The mean nearest-neighbour distance, shear modulus and longitudinal speed of sound of crystals that contain hydrogen as calculated

For 13 crystals that contain hydrogen, the following table gives the mean nearest-neighbour distance, shear modulus and longitudinal speed of sound. These values come from calculations with PET-MAD-S 1.6, carried out in UPET 0.3.1.

```
crystal    structure  mean nearest-neighbour distance (Å)  shear modulus (GPa)  longitudinal speed of sound (km/s)
ZnH8Br2N4       C2/m                                1.300                13.29                                 3.7
Cu2PdH2       I4/mmm                                1.784                37.30                                 4.6
Mg4H7F          Amm2                                1.934                31.08                                 7.7
Ba2PdH6         Cmce                                2.079                23.19                                 3.5
KHBr2         I4/mcm                                2.131                 7.99                                 2.8
Hf2Te2H3F       Fmmm                                2.185                26.81                                 4.0
Rb2KScH6       Fm-3m                                2.286                16.62                                 4.3
Cs2CdPbH6      Fm-3m                                2.320                19.27                                 3.1
Cs2RbBiH6      Fm-3m                                2.480                 9.53                                 2.6
BaSrH4        P4/mmm                                2.597                28.39                                 4.5
Na2HCl          R-3m                                2.601                13.83                                 4.7
Ba2HF3           R3m                                2.677                27.19                                 4.4
Rb3NaH4           C2                                2.719                 9.75                                 3.2
```

Crystals with a higher shear modulus tend to have a higher longitudinal speed of sound as well, although this is a tendency rather than a strict rule. Hf2Te2H3F and Na2HCl run against this tendency. Hf2Te2H3F has the higher shear modulus (26.81 GPa against 13.83 GPa), while its longitudinal speed of sound of 4.0 km/s is lower than the 4.7 km/s of Na2HCl.

Averaged over the 3 crystals that contain rubidium, the shear modulus comes to 11.97 GPa. The remaining crystals give a mean of 22.83 GPa. Cu2PdH2 stands out with a shear modulus of 37.30 GPa, the highest in the table, while the shear modulus of KHBr2, at 7.99 GPa, is the lowest.